Using VASP and BEEF-vdW, we obtained the density, formation energy and lattice parameter a of 12 crystals of space group P-4m2, listed in the table that follows. The mean atomic mass listed alongside is simply derived from each formula.

```
crystal,density (g/cm³),mean atomic mass (u),formation energy (eV/atom),a (Å)
AlGaIn2P4,3.95,56.28,-0.36,4.0514
CuInS2,4.51,60.62,-0.54,3.9968
AlGaIn2As4,4.82,78.25,-0.29,4.2388
AlGaIn2Sb4,4.98,101.67,-0.12,4.5804
InCuSe2,5.35,84.08,-0.44,4.2090
TlCuS2,5.82,83.01,-0.24,4.0798
TiPt2Mo5,12.02,114.72,-0.20,5.0236
NbPt2Mo5,12.42,120.35,-0.14,5.0450
TaPt2Mo5,13.52,131.36,-0.14,5.0342
Pt2WMo5,13.79,131.72,-0.06,5.0129
Ta5Pt2W,17.73,184.84,-0.30,5.1761
TaPt2W5,18.97,186.29,-0.02,5.0671
```

Of all the entries, TaPt2W5 reaches the highest density (18.97 g/cm³), while AlGaIn2P4 has the lowest density (3.95 g/cm³). The mean atomic mass and the density largely go together in this set: a higher mean atomic mass usually comes with a higher density. AlGaIn2Sb4 and TlCuS2 run against this pattern. AlGaIn2Sb4 has the higher mean atomic mass (101.67 u vs. 83.01 u), and still its density, 4.98 g/cm³, is lower than the 5.82 g/cm³ found for TlCuS2. The lower density of AlGaIn2Sb4 comes from its larger volume per atom. It has 33.9 Å³, compared with 23.7 Å³ for TlCuS2, and this outweighs its heavier atoms.